Calculated values of density of states near the Fermi level and defect formation energy for 14 point defects in crystals that contain titanium are given below. All runs used PBE in the unnamed plane-wave code.

| crystal | crystal structure | defect | DOS within 0.4 eV of the Fermi level (states/eV per atom) | defect formation energy (eV) |
|---|---|---|---|---|
| Ti5Nb | P6/mmm | Nb-on-Ti antisite (14-fold site), cell of 36 atoms | 1.36 | 0.1 |
| Ti | hcp | Ti interstitial, cell of 37 atoms | 1.24 | 2.8 |
| TiPt | Pmma | Ti-on-Pt antisite, cell of 32 atoms | 1.05 | 0.0 |
| Ti2CdPb | I4/mmm | Cd interstitial, cell of 33 atoms | 0.96 | 3.8 |
| TiNbMo2 | C2/m | C interstitial, cell of 33 atoms | 0.94 | -0.3 |
| Ti2C | Fd-3m | C vacancy, cell of 23 atoms | 0.75 | 3.0 |
| Ti2SiGe | Pmmm | Ti vacancy (site 1 of 2), −1.2% biaxial strain in the (100) plane, cell of 31 atoms | 0.69 | 1.5 |
| Ti4NiPt3Si8 | Pm | Si vacancy (next to 4 Pt and 2 Ti), cell of 31 atoms | 0.62 | 1.3 |
| MgTiSnTe4 | – | Sn-on-Mg antisite, sheet, cell of 28 atoms | 0.55 | 0.6 |
| ZrTi3Si4 | Cmc2_1 | Zr vacancy, cell of 31 atoms | 0.50 | 3.4 |
| TiAlIr2 | P4/mmm | Ir vacancy, cell of 31 atoms | 0.43 | 2.0 |
| Ti2CoNiSi8 | Cmmm | Ni interstitial, cell of 25 atoms | 0.36 | -0.3 |
| Hf2TiWC4 | C2/m | Ti-on-Hf antisite, cell of 32 atoms | 0.31 | 0.2 |
| Hf2TiCN2 | I4/mmm | C-on-N antisite, cell of 30 atoms | 0.26 | 1.4 |

Comparing the density of states near the Fermi level with the defect formation energy gave no clear pattern for this set.